For 7 crystals of space group P4/mmm that contain oxygen, the table gives the net spin moment per atom and density, as calculated with r2SCAN+rVV10 in the unnamed plane-wave code.

```
crystal,net moment per atom (μB),density (g/cm³)
SrYFe2O5,0.94,5.62
SrLuFe2O5,0.94,7.06
SrLaFe2O5,0.96,6.00
Sr2TiFeO6,0.38,5.43
Sr3Fe2CuO6,0.64,5.51
Ca3MnO4,0.62,3.84
Sr3ZnFe2O6,0.62,5.49
```

Net spin moment per atom and density mostly rise together: a larger net spin moment per atom usually means a higher density. This does not hold for SrLaFe2O5 and SrLuFe2O5. The net spin moment per atom of SrLaFe2O5, 0.96 μB, exceeds the 0.94 μB of SrLuFe2O5, but the density of SrLaFe2O5 is lower: 6.00 g/cm³ against 7.06 g/cm³. Of all entries, SrLuFe2O5 has the highest density and Ca3MnO4 the lowest: 7.06 g/cm³ and 3.84 g/cm³.